For 11 crystals of space group R-3m I computed mean nearest-neighbour distance and net spin moment per atom at the PBE level in GPAW. The table gives the values.

<table>
<tr><th>crystal</th><th>mean nearest-neighbour distance (Å)</th><th>net moment per atom (μB)</th></tr>
<tr><td>MnSe</td><td>2.6966</td><td>0.00</td></tr>
<tr><td>GaFe3Bi</td><td>2.5820</td><td>1.26</td></tr>
<tr><td>Y4MgScFe2</td><td>3.0678</td><td>0.31</td></tr>
<tr><td>Mn3Ni3Ge2</td><td>2.4578</td><td>0.74</td></tr>
<tr><td>CaNiO2</td><td>2.2106</td><td>0.50</td></tr>
<tr><td>InCuF4</td><td>2.2157</td><td>0.02</td></tr>
<tr><td>CdNiO2</td><td>2.1948</td><td>0.50</td></tr>
<tr><td>LaCeH6</td><td>2.3525</td><td>0.13</td></tr>
<tr><td>Fe3Ni2</td><td>2.4461</td><td>1.87</td></tr>
<tr><td>TaCrC2</td><td>2.1414</td><td>0.45</td></tr>
<tr><td>MnCdO2</td><td>2.2742</td><td>1.24</td></tr>
</table>

The largest mean nearest-neighbour distance in the table belongs to Y4MgScFe2 (3.0678 Å), the smallest to TaCrC2 (2.1414 Å). No clear connection between the net spin moment per atom and the mean nearest-neighbour distance shows up in these results.